This table covers 12 crystals of space group Cm that contain phosphorus. It gives their formation energy, density and Young's modulus, calculated with SevenNet-l3i5. The program was SevenNet 0.13.0. Unlike the other columns, the mean atomic mass follows from the formula.

```
crystal        mean atomic mass (u)  formation energy (eV/atom)  density (g/cm³)  Young's modulus (GPa)
AlB5P6                           22                      -0.383              2.9                    218
CuAgSi4P6                        39                      -0.172              3.5                     84
Al7SbAs2P4                       42                      -0.511              3.1                     87
AlGa5P3N3                        43                      -0.321              4.6                     98
TaV3P4                           57                      -0.825              6.7                    198
AlGa2In2As2P3                    64                      -0.363              4.4                     87
Al4In4SbAs3P4                    65                      -0.342              4.2                     77
Al3InSb2AsP                      68                      -0.284              4.1                     64
AlGa2In2As3P2                    68                      -0.350              4.6                     82
AlGa2In2As4P                     73                      -0.337              4.8                     77
Al2GaInSb2AsP                    73                      -0.259              4.5                     64
GaIn5Sb5P                       107                      -0.132              5.3                     41
```

There is a negative tendency. Where the Young's modulus is higher, the mean atomic mass is mostly lower. Compare TaV3P4 and CuAgSi4P6. The Young's modulus of TaV3P4 is higher: 198 GPa against 84 GPa. But its mean atomic mass is higher: 57 u against 39 u. The tendency also fails for AlGa2In2As4P compared with Al3InSb2AsP. AlGa2In2As4P has the higher Young's modulus (77 GPa against 64 GPa). Its mean atomic mass is nevertheless higher (73 u against 68 u). A calculated result says nothing about synthesis. Some of these crystals are known only on paper.